The values in this table were calculated, not taken from elsewhere: densities for 10 crystals of space group P-6m2, from PBE runs in VASP. The mean atomic mass was not a result of the calculations but followed from the formula.

| crystal | density (g/cm³) | mean atomic mass (u) |
|---|---|---|
| CuMoH6 | 4.1 | 20.69 |
| Al7N | 2.7 | 25.36 |
| LiTaBe2N3 | 5.7 | 35.42 |
| Zn3F | 6.3 | 53.78 |
| CaGe4N | 5.0 | 57.43 |
| SiGe4 | 5.7 | 63.72 |
| Zr5F | 6.4 | 79.19 |
| Zr7Ge | 6.5 | 88.90 |
| InTlTe | 7.4 | 148.93 |
| SmHfW | 12.5 | 170.90 |

Crystals with a higher density mostly had a higher mean atomic mass as well. One exception was LiTaBe2N3: its density was higher than that of CaGe4N (5.7 g/cm³ against 5.0 g/cm³), yet its mean atomic mass was lower (35.42 u against 57.43 u). Density is the mean atomic mass over the volume per atom. For CaGe4N the volume per atom was 19.1 Å³, against 10.3 Å³ for LiTaBe2N3, which was enough to make CaGe4N the less dense crystal even with its heavier atoms.